The following table reports calculated lattice parameter a and band gap for 17 crystals of space group P3m1 that contain sulfur, obtained with PBE in the unnamed plane-wave code. The mean atomic mass listed in the table is not a calculated quantity but follows directly from the chemical formula.

| crystal | a (Å) | mean atomic mass (u) | band gap (eV) |
|---|---|---|---|
| Zn4Be4SeS7 | 3.6658 | 38 | 1.98 |
| Mg3Cd3Se2S4 | 4.1909 | 58 | 1.67 |
| Zn5CdS6 | 3.8936 | 53 | 1.58 |
| Zn7CdS8 | 3.8837 | 52 | 1.57 |
| Zn3SeS2 | 3.9151 | 57 | 1.35 |
| MgPbS2 | 4.1396 | 74 | 1.24 |
| LaGd3S6 | 4.4865 | 80 | 1.16 |
| Zn4Cd4SeS7 | 4.0343 | 63 | 1.15 |
| Zn3Cd3Se2S4 | 4.0808 | 68 | 1.07 |
| Mg2Zn2Cd2Se5S | 4.1814 | 69 | 1.03 |
| Cd3SeS2 | 4.2533 | 80 | 0.60 |
| Zn3TeS2 | 4.0272 | 65 | 0.24 |
| Cu3SeS2 | 3.7121 | 56 | 0.00 |
| Mn3TeS2 | 4.0955 | 59 | 0.00 |
| FeCuSO | 3.4246 | 42 | 0.00 |
| Cd3TeS2 | 4.3462 | 88 | 0.00 |
| Hg3TeS2 | 4.3864 | 132 | 0.00 |

The mean atomic mass and the lattice parameter a are positively correlated: where the mean atomic mass is higher, the lattice parameter a is usually larger too. For Zn3Cd3Se2S4 and Mg3Cd3Se2S4 the trend is reversed: Zn3Cd3Se2S4 has the higher mean atomic mass of the two (68 u against 58 u), while its lattice parameter a is smaller (4.0808 Å against 4.1909 Å). Of all entries, the lattice parameter a is largest for LaGd3S6, at 4.4865 Å, and smallest for FeCuSO, at 3.4246 Å. Each step down the group in the series Zn3TeS2 4.0272 Å, Cd3TeS2 4.3462 Å, Hg3TeS2 4.3864 Å is accompanied by an increase in the lattice parameter a.